Calculated band gaps of crystals that contain selenium

I calculated the band gaps of 20 crystals that contain selenium with HSE06@PBE in GPAW and list the results in the table below. For the crystal structures, I relied on a prior relaxation performed with r2SCAN+D3(BJ). I list the mean atomic mass for reference. It follows from the chemical formula rather than from the calculations.

| crystal | structure | band gap (eV) | mean atomic mass (u) |
|---|---|---|---|
| Bi4SeS3Cl4 | Pm | 2.42 | 96 |
| Mo2SeS3 | Cm | 1.31 | 61 |
| GeSn2Se6 | P-31m | 0.90 | 87 |
| W5Se4S6 | Cm | 1.51 | 95 |
| SnSeS | P6_3mc | 1.41 | 77 |
| MoSeS | Pnma | 1.35 | 69 |
| W2Se3S | C2/m | 1.36 | 106 |
| W2Se3S | P3m1 | 1.38 | 106 |
| Hg3AsSe3SI | P6_3mc | 2.07 | 119 |
| SbSeI | Pnma | 2.00 | 109 |
| W3MoTe2Se6 | Pm | 1.21 | 115 |
| Sn3Se4S2 | Cm | 1.39 | 82 |
| W3MoTe2Se6 | Pmm2 | 1.28 | 115 |
| Al8Te3Se3S2 | Pm | 1.56 | 56 |
| Sn3Se4S2 | P-1 | 1.54 | 82 |
| GaInSe2 | Cm | 1.50 | 86 |
| GaIn5Se6 | Cm | 1.05 | 93 |
| ZrHfSe2S2 | Cm | 1.49 | 82 |
| In2TeSe | R3m | 0.57 | 109 |
| Hf4Se3S5 | Cm | 1.60 | 93 |

At the upper end of the band gap values lies Bi4SeS3Cl4 with 2.42 eV. At the lower end lies In2TeSe with 0.57 eV. Sorting the crystals by mean atomic mass reveals no clear pattern in the band gap. A nearly identical mean atomic mass (96 u for Bi4SeS3Cl4, 95 u for W5Se4S6) does not imply a similar band gap: the values are 2.42 eV and 1.51 eV.